Band gap on the k-point mesh and net spin moment per atom of crystals of space group Imm2

We calculated the band gap on the k-point mesh and net spin moment per atom of 10 crystals of space group Imm2 with r2SCAN in VASP 6.6.1. The results are collected in the table below. Before these calculations, the structures had been relaxed with PBE+U, which is a different method. Gaps under 0.1 eV are given as zero. Unlike the other columns, the mean atomic mass is fixed by the formula and needs no calculation.

| crystal | mean atomic mass (u) | gap on the k-point mesh (eV) | net moment per atom (μB) |
|---|---|---|---|
| Ni2W2Pb4O13 | 72.5 | 0.00 | 0.27 |
| Cs2V2Bi2O7 | 69.1 | 0.38 | 0.31 |
| RbHfNiO4 | 55.2 | 1.54 | 0.00 |
| FeNiBi2O8 | 55.0 | 0.00 | 0.49 |
| Cs2Fe2As2O7 | 49.2 | 2.41 | 0.00 |
| NaMn2TlF7 | 42.7 | 0.14 | 0.82 |
| CsCrAlO4 | 39.4 | 1.77 | 0.00 |
| Sr4TiCr2O10 | 39.0 | 0.00 | 0.23 |
| ZnFe4NiO8 | 34.0 | 0.83 | 0.14 |
| NaLiMn2F7 | 24.8 | 0.19 | 0.82 |

The mean net spin moment per atom is 0.10 μB for the 3 crystals that contain caesium and 0.40 μB for the crystals that do not. Crystals with a larger band gap on the k-point mesh mostly have a smaller net spin moment per atom. This is a tendency, not a strict rule. NaLiMn2F7 and Ni2W2Pb4O13 do not follow this tendency. NaLiMn2F7 has the larger band gap on the k-point mesh (0.19 eV against 0.00 eV), but its net spin moment per atom is larger (0.82 μB against 0.27 μB).